**Calculated elastic constant C11, bulk modulus, volume per atom and longitudinal speed of sound of crystals of three elements**

For 13 crystals of three elements, the elastic constant C11, bulk modulus, volume per atom and longitudinal speed of sound were calculated with PBEsol using VASP, and the results are collected in the following table.

\begin{tabular}{lrrrr}
\hline
crystal & C11 (GPa) & bulk modulus (GPa) & volume per atom (Å³) & longitudinal speed of sound (km/s) \\
\hline
RbAsO3 (cubic perovskite) & 246 & 119.24 & 11.7 & 6.8 \\
NaLiCl2 (P4/mmm) & 53 & 29.99 & 19.4 & 5.0 \\
SrCdF4 (P4/nmm) & 129 & 89.76 & 14.5 & 4.9 \\
ZrZnIr2 (Heusler) & 293 & 225.98 & 15.4 & 4.8 \\
Cu2PtRh (I4/mmm) & 299 & 222.09 & 12.9 & 4.8 \\
Ga5InAs6 (P31m) & 124 & 67.04 & 23.5 & 4.7 \\
SrHCl (P4/nmm) & 82 & 43.76 & 18.9 & 4.6 \\
In2Ni3Sb (P6/mmm) & 191 & 123.14 & 16.8 & 4.6 \\
LiAgS (half-Heusler) & 90 & 61.50 & 17.1 & 4.4 \\
SrCd2Sb2 (P-3m1) & 81 & 42.86 & 29.7 & 3.3 \\
Al2InBi3 (P3m1) & 68 & 40.33 & 33.9 & 3.2 \\
CsCdP (P4/nmm) & 63 & 22.98 & 28.7 & 2.9 \\
CsPbBr3 (cubic perovskite) & 51 & 21.40 & 40.5 & 2.6 \\
\hline
\end{tabular}

Cu2PtRh has the highest elastic constant C11 in the table, 299 GPa, and CsPbBr3 the lowest elastic constant C11, 51 GPa. Where the bulk modulus is higher, the elastic constant C11 is mostly higher too. For NaLiCl2 and CsCdP the tendency does not hold. With 29.99 GPa, the bulk modulus of NaLiCl2 is higher than the 22.98 GPa of CsCdP, yet its elastic constant C11, 53 GPa, is lower than 63 GPa.